Electron affinity and band gap in films with (11-20) faces that contain phosphorus

This table holds electron affinity and band gap of 16 films with (11-20) faces that contain phosphorus. Each value is an HSE06@PBE result from GPAW. These calculations used structures already relaxed with PBE.

```
crystal,crystal structure,film,electron affinity (eV),band gap (eV)
GaBP2(11-20),P3m1,5.3 Å,5.0,0.8
Ga2AsP(11-20),R3m,6.0 Å,4.6,1.0
AlGa2As2P(11-20),P3m1,6.0 Å,4.6,1.0
K2Pb2SbP(11-20),P3m1,4.4 Å,2.6,1.3
InBSbP(11-20),P3m1,3.9 Å,4.0,1.5
GaInAsP(11-20),R3m,10.4 Å,3.9,1.6
GaAlP2(11-20),R3m,9.7 Å,4.3,1.7
Ga2PN(11-20),–,"8 Å, N at the surface",4.0,1.8
InP(11-20),wurtzite,6.3 Å,4.0,1.9
AlGaIn2P4(11-20),P3m1,10.1 Å,3.6,2.2
GaP(11-20),wurtzite,11.6 Å,3.6,2.2
AlBPN(11-20),P3m1,11.1 Å,3.1,2.3
Al3InP4(11-20),P3m1,9.9 Å,3.6,2.3
Ga3AsP2(11-20),P3m1,3.9 Å,3.4,2.5
GaInP2(11-20),P3m1,4.0 Å,3.5,2.6
AlGa2AsP2(11-20),P3m1,4.0 Å,3.4,2.7
```

AlGa2AsP2(11-20) has the largest band gap in the table, 2.7 eV. GaBP2(11-20) has the smallest, 0.8 eV. The table shows a tendency: a larger electron affinity goes mostly with a smaller band gap. AlGaIn2P4(11-20) and K2Pb2SbP(11-20) go against this. AlGaIn2P4(11-20) has the larger electron affinity (3.6 eV against 2.6 eV), yet its band gap is larger: 2.2 eV against 1.3 eV.